## Point defects in crystals that contain selenium: defect formation energy and gap between filled and empty levels

What follows are the calculated defect formation energy and gap between filled and empty levels of 12 point defects in crystals that contain selenium. The method was PBE+D3(BJ), and the program was GPAW.

| crystal | crystal structure | defect | defect formation energy (eV) | gap between filled and empty levels (eV) |
|---|---|---|---|---|
| W2Mo2TeSe7 | Pm | Se-on-W antisite (next to 5 Se and 1 Te), cell of 24 atoms | 4.37 | 0.000 |
| W4Te3Se5 | P3m1 | Se-on-W antisite (site 4 of 4), cell of 36 atoms | 3.52 | 0.000 |
| W4TeSe7 | Pm | Se vacancy (site 7 of 7), cell of 23 atoms | 3.36 | 0.417 |
| In2SeS | R3m | In vacancy (next to 1 In and 3 Se), cell of 27 atoms | 2.58 | 0.000 |
| InSb3Se6 | R3m | Se vacancy (site 6 of 6), cell of 29 atoms | 1.79 | 0.338 |
| Se | P3_221 | Se vacancy, cell of 26 atoms | 1.41 | 0.000 |
| BiSb3Te4Se2 | R3m | Sb-on-Te antisite (site 2 of 4), cell of 30 atoms | 0.87 | 0.000 |
| ZnSnSe2 | R3m | Sn interstitial, cell of 29 atoms | 0.48 | 0.488 |
| Sn2Se3S | C2/m | S-on-Se antisite (site 2 of 3), cell of 24 atoms | -0.23 | 0.583 |
| HfSeS | P3m1 | S-on-Se antisite, +1% biaxial strain in the (0001) plane, cell of 27 atoms | -0.52 | 0.727 |
| W3MoSe5S3 | P3m1 | S-on-Se antisite (site 2 of 5), cell of 36 atoms | -0.61 | 0.564 |
| WSeS | R3m | S-on-Se antisite, cell of 36 atoms | -0.63 | 0.848 |

Look down the table, and a pattern appears. A higher defect formation energy generally goes with a smaller gap between filled and empty levels. The tendency does not hold for the Se vacancy in W4TeSe7 and the Sb-on-Te antisite in BiSb3Te4Se2. Of the two, the Se vacancy in W4TeSe7 has the higher defect formation energy, at 3.36 eV compared with 0.87 eV. But its gap between filled and empty levels of 0.417 eV is larger than the 0.000 eV of the Sb-on-Te antisite in BiSb3Te4Se2. Split the table in two. The 5 crystals that contain sulfur average 0.544 eV in gap between filled and empty levels, and the remaining ones average 0.178 eV.

No defect here is charged. Atoms added or removed are exchanged with the pure elements.